Table of mean nearest-neighbour distance, formation energy, bulk modulus and shear modulus for crystals that contain iridium

Listed below are 19 crystals that contain iridium and their mean nearest-neighbour distance, formation energy, bulk modulus and shear modulus, each computed in UPET with PET-OMat-S.

| crystal | structure | mean nearest-neighbour distance (Å) | formation energy (eV/atom) | bulk modulus (GPa) | shear modulus (GPa) |
|---|---|---|---|---|---|
| LiAuIr | Imma | 2.690 | -0.08 | 110 | 49.14 |
| CoIrGe2 | P2_1 | 2.381 | -0.18 | 114 | 36.74 |
| MnCrIr6Si8 | R3 | 2.343 | -0.51 | 136 | 48.52 |
| NiIrGe2 | Pmc2_1 | 2.418 | -0.30 | 150 | 61.57 |
| Pd4Ir2SiGe2 | Pm | 2.454 | -0.43 | 160 | 41.69 |
| IrGeP | Pmn2_1 | 2.373 | -0.50 | 162 | 100.29 |
| Co5Ir3 | Cmm2 | 2.498 | 0.04 | 166 | 118.19 |
| Cu2AgIr | P2/m | 2.675 | 0.22 | 166 | 52.99 |
| Ti2IrRuSi4 | Pm | 2.424 | -0.51 | 171 | 50.36 |
| IrRuSi4 | P4/mmm | 2.465 | -0.40 | 173 | 46.23 |
| Pd3PtIr2Ge3 | Pm | 2.505 | -0.34 | 177 | 41.65 |
| Ir3RuSi8 | C2/m | 2.462 | -0.45 | 182 | 46.06 |
| Co4Ni2PtIrSi8 | Cm | 2.303 | -0.56 | 182 | 78.04 |
| AlCoNiIr | Pmmm | 2.575 | -0.35 | 203 | 74.36 |
| CoIrRu | I4mm | 2.594 | 0.07 | 247 | 170.22 |
| NiIr | Pmmn | 2.520 | -0.01 | 262 | 127.34 |
| CoIrW2Mo4 | Pm | 2.514 | 0.01 | 265 | 99.24 |
| CoIr2Ru3 | C2/m | 2.629 | 0.06 | 275 | 184.47 |
| Co3Ir3W2 | Amm2 | 2.594 | -0.22 | 299 | 157.35 |

Of the crystals listed, Cu2AgIr has the highest formation energy, 0.22 eV/atom, and Co4Ni2PtIrSi8 has the lowest formation energy, -0.56 eV/atom. The mean nearest-neighbour distances roughly follow the formation energies, with the larger mean nearest-neighbour distances found mostly among the crystals of higher formation energy. A counterexample is CoIrGe2, whose formation energy (-0.18 eV/atom) is higher than that of IrRuSi4 (-0.40 eV/atom) but whose mean nearest-neighbour distance (2.381 Å) is smaller than the value for IrRuSi4 (2.465 Å). Separating the 6 crystals that contain silicon from the others gives mean formation energies of -0.48 eV/atom and -0.12 eV/atom, respectively.

The calculations do not establish that every crystal listed can be made. Some of them are purely hypothetical.